The table below lists the formation energy, band gap and bulk modulus of 6 crystals of 5 elements, which I calculated with PBEsol in VASP 6.6.1. Some of the crystals considered here exist only on paper, and these calculations do not establish whether they can be made.

```
crystal              formation energy (eV/atom)  band gap (eV)  bulk modulus (GPa)
YTaSiGeO8 (I-4)                         -2.7837           3.47               218.4
Y2Ti4AgAuO12 (Pm)                       -2.7341           1.42                79.0
AlGaIn2SeS3 (Pm)                        -0.5883           1.14                34.3
Y2Sc2AlInN6 (P2/m)                      -1.3731           0.72               189.8
Sr2Ca4GeSnO2 (Cmmm)                     -1.6030           0.00                57.8
Al2GaBP3N (Amm2)                        -0.4684           0.00               116.2
```

In general, the band gap is smaller where the formation energy is higher, though not in every case. The tendency does not hold for AlGaIn2SeS3 and Sr2Ca4GeSnO2. The formation energy of AlGaIn2SeS3 is higher (-0.5883 eV/atom, against -1.6030 eV/atom for Sr2Ca4GeSnO2). Its band gap is larger (1.14 eV, against 0.00 eV). The formation energy of YTaSiGeO8 (-2.7837 eV/atom) is close to that of Y2Ti4AgAuO12 (-2.7341 eV/atom), whereas the band gap is 3.47 eV for YTaSiGeO8 and 1.42 eV for Y2Ti4AgAuO12. I find a mean band gap of 1.87 eV for the 3 crystals that contain yttrium, and 0.38 eV for the rest.